The table lists the band gaps of 7 crystals that contain tantalum, which we calculate with revPBE in SIESTA. All crystal structures are relaxed beforehand with PBE. The mean atomic mass is fixed by the formula and needs no calculation.

```
crystal	structure	mean atomic mass (u)	band gap (eV)
TaFe2	P6_3/mmc	97.55	0.00
TiTa2Nb2N5	R3m	66.56	0.00
TaVMo2C4	R3m	58.98	0.00
Ba2TaAlO6	P4/mmm	57.86	0.90
YScTa2O8	C2	51.98	3.81
Y3TaO7	Cmcm	50.88	3.48
LiTaO3	R3c	47.18	3.72
```

The data show a broad trend in which the band gap is smaller where the mean atomic mass is higher. The tendency does not hold for YScTa2O8 and Y3TaO7. With a mean atomic mass of 51.98 u, YScTa2O8 exceeds Y3TaO7 (50.88 u) in this respect, but its band gap of 3.81 eV is larger than that of Y3TaO7, which is 3.48 eV. For the 4 crystals that contain oxygen, we find a mean band gap of 2.98 eV. The remaining crystals average 0.00 eV.